Band gaps results for crystals of three elements

For 14 crystals of three elements, the band gaps were calculated at the SCAN level in VASP 6.6.1. The results are tabulated below. The structures were not relaxed in these runs. They had been relaxed earlier with rVV10. Unlike the other columns, the mean atomic mass came directly from the composition.

| crystal | band gap (eV) | mean atomic mass (u) |
|---|---|---|
| AlB3N4 (P-6m2) | 3.762 | 14 |
| AlBN2 (P-6m2) | 3.405 | 16 |
| Al3BN4 (P-6m2) | 2.266 | 18 |
| Sc2Ge2S5 (P-3m1) | 1.230 | 44 |
| Sc2Ge2Se5 (P-3m1) | 1.023 | 70 |
| WMo3Te8 (Pmm2) | 0.863 | 124 |
| PtSn3S8 (P-3m1) | 0.814 | 67 |
| ZrPtS4 (C2/m) | 0.676 | 69 |
| In2Ge2Te5 (P-3m1) | 0.000 | 113 |
| PtMo3Te8 (Pmm2) | 0.000 | 125 |
| Mo3SnTe8 (Pmm2) | 0.000 | 119 |
| PtSn3Se8 (P-3m1) | 0.000 | 99 |
| PtSn3Te8 (P-3m1) | 0.000 | 131 |
| Ga2Ge2Te5 (P-3m1) | 0.000 | 103 |

- A larger band gap mostly went together with a lower mean atomic mass.
- WMo3Te8 and PtSn3Se8 went against this trend. WMo3Te8 had the larger band gap of the two (0.863 eV against 0.000 eV), yet its mean atomic mass was higher: 124 u against 99 u.
- A mean band gap of 3.144 eV was found for the 3 crystals that contain boron, compared with 0.419 eV for the remainder.